Data for crystals of space group P4/mmm: formation energy and mean nearest-neighbour distance

Below are 15 crystals of space group P4/mmm with their formation energy and mean nearest-neighbour distance. All values are calculated, with r2SCAN in VASP 6.6.1.

| crystal | formation energy (eV/atom) | mean nearest-neighbour distance (Å) |
|---|---|---|
| Ti2Pb2O5 | -2.28 | 2.14 |
| AlCd7 | 0.08 | 3.08 |
| Al5Mo3 | -0.16 | 2.69 |
| TiAl6W | -0.32 | 2.68 |
| PbSbNO2 | -0.68 | 2.19 |
| Sc5GaN6 | -1.85 | 2.19 |
| LaTiSO2 | -2.82 | 2.24 |
| Sn2SeS | -0.39 | 2.96 |
| Sr3Zr2RuO9 | -3.07 | 2.19 |
| LaPb2Bi | -0.58 | 3.44 |
| Ge2SnS3 | -0.20 | 2.69 |
| Al4CoPtRh2 | -0.97 | 2.54 |
| Sr2LaTaO6 | -3.03 | 2.25 |
| GaSb | 0.20 | 2.70 |
| Ba3HfSn2O9 | -2.95 | 2.24 |

In this table the highest formation energy belongs to GaSb, with 0.20 eV/atom, and the lowest formation energy to Sr3Zr2RuO9, with -3.07 eV/atom. As a rule, the mean nearest-neighbour distance and the formation energy rise together in this table, though not in every case. The tendency does not hold for LaPb2Bi and Al5Mo3. The mean nearest-neighbour distance of LaPb2Bi is larger (3.44 Å against 2.69 Å), but its formation energy (-0.58 eV/atom) is lower than that of Al5Mo3 (-0.16 eV/atom). The same break occurs between Sr2LaTaO6 and PbSbNO2, too. In my data Sr2LaTaO6 has a mean nearest-neighbour distance of 2.25 Å and PbSbNO2 one of 2.19 Å, so the mean nearest-neighbour distance of Sr2LaTaO6 is larger. Even so, the formation energy of Sr2LaTaO6 comes out at -3.03 eV/atom, which is lower than the -0.68 eV/atom of PbSbNO2. For the crystals that contain oxygen, 6 in all, the formation energy averages -2.47 eV/atom, while the others average -0.47 eV/atom.